## Table of shear modulus, volume per atom, linear thermal expansion coefficient at 300 K and Grüneisen parameter: crystals with the Heusler structure that contain silver

Below are shear modulus, volume per atom, linear thermal expansion coefficient at 300 K and Grüneisen parameter for 10 crystals with the Heusler structure that contain silver. The values come from PBEsol calculations run in Quantum ESPRESSO.

| crystal | shear modulus (GPa) | volume per atom (Å³) | linear thermal expansion at 300 K (×10⁻⁶/K) | Grüneisen parameter at 300 K |
|---|---|---|---|---|
| YAlAg2 | 20.8 | 19.11 | 16 | 2.2 |
| MgZnAg2 | 28.2 | 16.18 | 21 | 2.4 |
| MgInAg2 | 25.3 | 18.26 | 23 | 2.6 |
| Y2AgAu | 32.6 | 22.59 | 14 | 1.9 |
| Li2AgAu | 15.8 | 14.56 | 29 | 2.1 |
| HfInAg2 | 29.4 | 18.53 | 13 | 2.2 |
| LiAg2Si | 38.9 | 14.70 | 21 | 2.3 |
| Y2TlAg | 29.1 | 24.68 | 13 | 1.6 |
| LiAg2Ge | 27.2 | 15.64 | 23 | 2.2 |
| LiAlAg2 | 37.7 | 15.16 | 19 | 2.0 |

The volume per atom ranges from 14.56 Å³ for Li2AgAu to 24.68 Å³ for Y2TlAg. The table shows a tendency: a larger linear thermal expansion coefficient at 300 K goes mostly with a smaller volume per atom. Against the trend, MgInAg2 has a larger linear thermal expansion coefficient at 300 K than LiAlAg2, 23 ×10⁻⁶/K against 19 ×10⁻⁶/K, and a volume per atom that is larger, 18.26 Å³ against 15.16 Å³. Likewise, LiAg2Ge does not follow the rule when set against LiAg2Si. Its linear thermal expansion coefficient at 300 K is larger (23 ×10⁻⁶/K against 21 ×10⁻⁶/K), but its volume per atom is larger (15.64 Å³ against 14.70 Å³). Of the crystals listed, 3 contain yttrium. For them the volume per atom averages 22.13 Å³. The remaining crystals average 16.15 Å³.